The table below lists the bulk modulus, longitudinal speed of sound and transverse speed of sound of 8 crystals that contain oxygen, all calculated with rVV10 in the unnamed code.

```
crystal    structure  bulk modulus (GPa)  longitudinal speed of sound (km/s)  transverse speed of sound (km/s)
ZnWO4           P2/c                 145                               5.260                             2.530
Ag2C2SN2O         Pm                  17                               2.435                             0.988
Cu2C2SN2O         Pm                  16                               2.776                             1.337
La2MnCdO6        R-3                 137                               5.228                             2.291
Nb2O5           C2/m                 152                               7.086                             3.414
V2O5             P-1                  66                               5.630                             2.928
SnO             Pnma                  20                               2.498                             1.416
Ba2TiRuO6     P4/mmm                 162                               6.637                             3.804
```

No crystal in the table exceeds Ba2TiRuO6 in bulk modulus, which reaches 162 GPa there, and none falls below Cu2C2SN2O, at 16 GPa. There is a tendency here: where the transverse speed of sound is higher, the bulk modulus is mostly higher as well. One exception is Cu2C2SN2O compared with Ag2C2SN2O. Although the transverse speed of sound of Cu2C2SN2O is higher, at 1.337 km/s against 0.988 km/s, its bulk modulus of 16 GPa is lower than the 17 GPa of Ag2C2SN2O. Whether all of these crystals can be made is not something such calculations reveal. Some of them exist only on paper.